## Calculated density of states near the Fermi level and maximum shift of a host atom of point defects in crystals that contain germanium

Listed below are 12 point defects in crystals that contain germanium together with their density of states near the Fermi level and maximum shift of a host atom. These values were obtained from PBEsol calculations in the unnamed plane-wave code.

| crystal | crystal structure | defect | DOS within 0.4 eV of the Fermi level (states/eV per atom) | max. shift of a host atom (Å) |
|---|---|---|---|---|
| GeSb2Se4 | R-3m | Ge interstitial, +1.5% biaxial strain in the (0001) plane, cell of 29 atoms | 0.413 | 0.63 |
| Li4MgHg2Ge | R3m | Li-on-Hg antisite (14-fold site), cell of 32 atoms | 0.261 | 0.10 |
| Si4GeC3 | P-4m2 | Si-on-Ge antisite, cell of 32 atoms | 0.175 | 0.04 |
| TiWSiGe | Pmm2 | Ge-on-W antisite, cell of 32 atoms | 0.470 | 0.14 |
| NiPd2RuGe2 | P-4m2 | Ni vacancy, cell of 23 atoms | 0.533 | 0.34 |
| LaTiGe2 | Cmcm | La-on-Ti antisite, cell of 32 atoms | 0.684 | 0.24 |
| W4Si7Ge | Amm2 | H interstitial, cell of 37 atoms | 0.160 | 0.15 |
| Si2Ge3Sn | P3m1 | Sn vacancy, cell of 23 atoms | 0.258 | 0.62 |
| ZnNi2Ge | Heusler | Ni vacancy, cell of 31 atoms | 0.511 | 0.14 |
| Ge2Sn3C | P3m1 | Ge interstitial, cell of 25 atoms | 0.279 | 0.81 |
| PdGe | Pnma | Ge interstitial, cell of 33 atoms | 0.318 | 2.00 |
| RhGe | Pnma | Ge-on-Rh antisite, cell of 32 atoms | 0.361 | 0.32 |

The largest maximum shift of a host atom in the table belongs to the Ge interstitial in PdGe (2.00 Å). The smallest belongs to the Si-on-Ge antisite in Si4GeC3 (0.04 Å). The values of maximum shift of a host atom do not follow those of density of states near the Fermi level in any recognizable pattern here.